For 12 point defects in crystals that contain nitrogen, the substitution energy and maximum gap near the Fermi level were calculated with LDA using GPAW 26.7.0, and the results are given below.

| crystal | crystal structure | defect | substitution energy (eV) | max. gap near the Fermi level (eV) |
|---|---|---|---|---|
| Si5GeN8 | Pm | O-doped, cell of 42 atoms | 0.8 | 3.89 |
| Ga3AlN4 | P-43m | Mg-doped, cell of 32 atoms | 3.2 | 2.36 |
| Ge2SiN4 | Pm | C-doped, cell of 28 atoms | 3.6 | 2.04 |
| V3Bi3N8 | Pm | Ge-doped, cell of 28 atoms | -1.3 | 0.40 |
| ZnGeN2 | R3m | O-doped, cell of 28 atoms | -0.9 | 0.21 |
| Si3Ge3N8 | R3 | Al-doped, cell of 28 atoms | -1.2 | 3.24 |
| Ge3N4 | P31c | O-doped, cell of 28 atoms | -0.6 | 1.88 |
| MgSiN2 | Pna2_1 | O-doped, cell of 32 atoms | 0.4 | 3.80 |
| AlBN2 | – | Si-doped, sheet, cell of 32 atoms | 1.7 | 2.32 |
| MgGeN2 | Pna2_1 | Cu-doped, cell of 32 atoms | 3.9 | 2.11 |
| Si3N4 | P31c | O-doped, cell of 28 atoms | 1.1 | 4.45 |
| ScAl5N6 | R3 | Sn-doped, cell of 48 atoms | 5.5 | 3.24 |

The largest maximum gap near the Fermi level belongs to O-doped Si3N4, at 4.45 eV, while O-doped ZnGeN2 has the smallest, at 0.21 eV. In this table, the substitution energy and the maximum gap near the Fermi level show no clear relation. Grouping the crystals shows that the 5 which contain silicon reach a mean maximum gap near the Fermi level of 3.48 eV, against 1.79 eV for the others. The energies listed are for neutral defects, taking the pure elements as the source and sink of atoms.